Crystals of space group C2/m: minimum direct gap and volume per atom

This table holds calculated minimum direct gap and volume per atom for 17 crystals of space group C2/m. The method is PBEsol, and the program is VASP. Mean atomic mass comes straight from the formula, not from the calculations.

| crystal | minimum direct gap (eV) | mean atomic mass (u) | volume per atom (Å³) |
|---|---|---|---|
| Sc2Ge2O7 | 4.399 | 32 | 12.45 |
| Al3BN4 | 3.140 | 18 | 9.39 |
| Zr3SnO8 | 2.513 | 43 | 12.63 |
| Ti3SnO8 | 1.646 | 33 | 10.82 |
| LaAlCu2O4 | 1.622 | 45 | 13.66 |
| YCu3Bi2O6 | 1.609 | 66 | 16.32 |
| K2BiSbTe4 | 1.245 | 115 | 35.39 |
| Ru3OsP8 | 1.024 | 62 | 14.36 |
| YGaInN3 | 0.893 | 53 | 12.31 |
| Si4Ge | 0.798 | 37 | 20.53 |
| Y6ScInN8 | 0.670 | 50 | 13.69 |
| Cs4NiPdAs4 | 0.648 | 100 | 31.88 |
| YIn3N4 | 0.592 | 61 | 13.01 |
| Cs4NiPdSb4 | 0.578 | 118 | 36.96 |
| CaH2CS3Cl | 0.413 | 23 | 18.85 |
| Si | 0.412 | 28 | 20.84 |
| Pb5Te2Se3 | 0.358 | 153 | 30.32 |

The volume per atom ranges from 9.39 Å³ for Al3BN4 up to 36.96 Å³ for Cs4NiPdSb4. Crystals with a larger minimum direct gap mostly have a smaller volume per atom.

YIn3N4 and K2BiSbTe4 are one counterexample. The minimum direct gap of K2BiSbTe4 (1.245 eV) is larger than that of YIn3N4 (0.592 eV), but the volume per atom of K2BiSbTe4 (35.39 Å³) is larger than that of YIn3N4 (13.01 Å³). Averaged over the 4 crystals that contain nitrogen, the volume per atom is 12.10 Å³. Over the remaining ones it is 21.15 Å³.